This table collects calculated density, mean nearest-neighbour distance and formation energy for 12 crystals of four elements, obtained with PBE as implemented in VASP.

```
crystal      structure  density (g/cm³)  mean nearest-neighbour distance (Å)  formation energy (eV/atom)
MgPbC2N4          C2/m            4.553                                1.530                       -0.26
ZnCuGe2O6           R3            6.169                                1.920                       -1.25
CaZrAl2O6        I-42m            4.646                                1.967                       -3.04
Li2ZrWO6            R3            5.785                                1.969                       -2.58
ZrHf2GeO8         Pmm2            8.037                                2.014                       -2.89
ZrNb2Pb3O9          Pm            8.203                                2.153                       -2.16
ZrAlWC          P6_3mc            8.653                                2.340                       -0.41
Al3GaIn2P6        P31m            3.474                                2.408                       -0.44
Zn2CdHgSe4        P3m1            5.870                                2.543                       -0.53
Al5Ga3Sb7As         P1            4.501                                2.634                       -0.18
In3Cu3AgSn        Pmm2            8.167                                2.696                        0.03
Ba3SiGe2Sn3        R32            5.364                                3.034                       -0.45
```

The density ranges from 3.474 g/cm³ for Al3GaIn2P6 to 8.653 g/cm³ for ZrAlWC. No clear connection between formation energy and density appears in these data. Averaged over the 5 crystals that contain zirconium, the density is 7.065 g/cm³, compared with 5.443 g/cm³ for the rest.